Computed maximum atomic spin moment and gap between filled and empty levels for a set of point defects in crystals that contain gallium

Here we compare 8 point defects in crystals that contain gallium in terms of their maximum atomic spin moment and gap between filled and empty levels. The values were computed with HSE03, using VASP. These calculations start from structures previously relaxed with PBEsol.

```
crystal       crystal structure                        defect  max. spin moment of an atom (μB)  gap between filled and empty levels (eV)
GaAl3N4                    P3m1    Fe-doped, cell of 32 atoms                             4.004                                     2.851
GaAgTe2                   I-42d    Se-doped, cell of 32 atoms                             0.312                                     0.390
Ga2InAs3                     R3    Ti-doped, cell of 24 atoms                             0.882                                     0.284
AlGaIn2O6                 P-6m2  In vacancy, cell of 29 atoms                             0.355                                     0.061
GaInSb2                   P-4m2  In vacancy, cell of 31 atoms                             0.195                                     0.000
Al2GaN3                    P3m1    Hg-doped, cell of 24 atoms                             0.243                                     0.000
Ga2O3                      R-3c    Zn-doped, cell of 40 atoms                             0.109                                     0.000
AlGaIn4As2P4               C222    Sn-doped, cell of 24 atoms                             0.328                                     0.000
```

On the whole, the maximum atomic spin moment is larger in crystals whose gap between filled and empty levels is larger, although not in every case. One exception is Se-doped GaAgTe2: its gap between filled and empty levels of 0.390 eV is larger than that of the In vacancy in AlGaIn2O6 (0.061 eV), but its maximum atomic spin moment, 0.312 μB, is smaller than the 0.355 μB of the In vacancy in AlGaIn2O6.